Computed change in volume per atom and distance to the site's neighbours for tellurium-doped crystals

I calculated the change in volume per atom and distance to the site's neighbours of 12 tellurium-doped crystals with PBE+D3(BJ) in VASP and list the results in the table below.

| crystal | crystal structure | defect | change in volume (%) | mean distance to neighbours (Å) |
|---|---|---|---|---|
| RuBr3 | P6_3/mcm | Te-doped, cell of 24 atoms | -0.718 | 2.53 |
| IrRuBr6 | P-31m | Te-doped, cell of 24 atoms | -0.451 | 2.56 |
| Pt2SnSe6 | C2/m | Te-doped, cell of 27 atoms | 1.192 | 2.64 |
| Ga3P3H2 | R3m | Te-doped, cell of 32 atoms | 3.485 | 2.64 |
| V2SeS3 | P3m1 | Te-doped, cell of 24 atoms | 3.754 | 2.67 |
| WSeS | R3m | Te-doped, cell of 36 atoms | 2.296 | 2.70 |
| TaMoSe2S2 | P3m1 | Te-doped, cell of 24 atoms | 1.438 | 2.71 |
| TaAsCl | P-6m2 | Te-doped, cell of 24 atoms | 1.537 | 2.77 |
| NbSeS | P-6m2 | Te-doped, cell of 24 atoms | 1.265 | 2.78 |
| ZrSnSe4 | P2/m | Te-doped, cell of 24 atoms | 1.732 | 2.92 |
| In2BiSb | P4mm | Te-doped, cell of 32 atoms | 0.262 | 3.03 |
| Sr2CuBr2O2 | I4/mmm | Te-doped, cell of 35 atoms | 0.867 | 3.08 |

No consistent trend links the change in volume per atom to the distance to the site's neighbours among these crystals. I find the largest distance to the site's neighbours for Te-doped Sr2CuBr2O2 and the smallest for Te-doped RuBr3, at 3.08 Å and 2.53 Å respectively.